The electron affinity, band gap and ionisation energy of 18 films that contain nitrogen are tabulated below. I obtained them from calculations with HSE06@PBE, carried out in GPAW. I did not relax the structures in this step. They had been relaxed with PBEsol beforehand.

```
crystal	crystal structure	film	electron affinity (eV)	band gap (eV)	ionisation energy (eV)
GaInN2(010)	Pmc2_1	5.8 Å	4.167	1.82	5.986
YNbSN2(11-20)	P-6m2	5.5 Å	3.869	2.11	5.980
Al2GaInN4(010)	Cm	8.1 Å	3.700	2.62	6.317
AlGa2N3(010)	Imm2	14.2 Å	3.363	3.43	6.791
GaAlN2(010)	Cm	4.7 Å	3.447	2.89	6.342
ZnGeN2(010)	P2_1/c	12.7 Å	3.914	2.91	6.825
AlBAsN(11-20)	R3m	6.5 Å	3.405	1.98	5.382
AlAsN2O(010)	Cc	8.7 Å	3.725	3.56	7.286
Ta3N5(001)	Cmcm	10.2 Å	2.991	2.39	5.382
Al3InN4(010)	Cm	4.8 Å	3.774	2.33	6.100
NaSnN(11-20)	P6_3mc	8.3 Å	2.744	1.20	3.945
GeSnN2(010)	Ima2	11.5 Å	3.577	1.19	4.766
InAlN2(100)	Pmn2_1	6.6 Å	3.974	2.41	6.384
B4PN3(010)	Cm	5.4 Å	2.583	3.83	6.412
Li4NCl(11-20)	R-3m	7.2 Å	1.808	2.49	4.295
Si2CN4(010)	P2_1/m	5.5 Å	3.113	3.83	6.947
AlBPN(11-20)	R3m	7.9 Å	3.859	1.76	5.618
Si2GeN4(010)	P2_1/m	4.5 Å	4.854	1.91	6.768
```

Sorting the table by ionisation energy puts most crystals in a similar order by band gap, so a higher ionisation energy usually means a larger band gap. Not every crystal fits. Compared with Li4NCl(11-20), GaInN2(010) has a higher ionisation energy (5.986 eV versus 4.295 eV) but a smaller band gap (1.82 eV versus 2.49 eV). Al2GaInN4(010) and B4PN3(010) differ little in ionisation energy (6.317 eV versus 6.412 eV) and clearly in band gap (2.62 eV versus 3.83 eV).